This file holds mean nearest-neighbour distance and formation energy for 8 crystals that contain gallium. The values come from revPBE+D3(BJ) calculations run in the unnamed plane-wave code. The column for mean atomic mass is taken from the formula. No calculation was needed for it.

| crystal | structure | mean nearest-neighbour distance (Å) | formation energy (eV/atom) | mean atomic mass (u) |
|---|---|---|---|---|
| GaInAsN | Cm | 2.17 | 0.09 | 68.37 |
| GaInAsP | Cm | 2.45 | -0.19 | 72.61 |
| AlGa2InAs4 | Pm | 2.46 | -0.23 | 72.62 |
| AlGa2InSbAs3 | Pm | 2.49 | -0.18 | 78.47 |
| AlGa2InSb2As2 | Pm | 2.53 | -0.10 | 84.33 |
| AlGa2InSb3As | Pm | 2.58 | -0.04 | 90.18 |
| GaInSbAs | Cm | 2.56 | -0.08 | 95.31 |
| AlGa2InSb4 | Pm | 2.66 | -0.01 | 96.04 |

AlGa2InSb4 has the largest mean nearest-neighbour distance in the table, 2.66 Å. GaInAsN has the smallest mean nearest-neighbour distance, 2.17 Å. Sorting by mean atomic mass roughly sorts by mean nearest-neighbour distance too. Crystals with a higher mean atomic mass mostly have a larger mean nearest-neighbour distance. One exception is GaInSbAs. It has a higher mean atomic mass than AlGa2InSb3As (95.31 u against 90.18 u), but its mean nearest-neighbour distance is smaller (2.56 Å against 2.58 Å).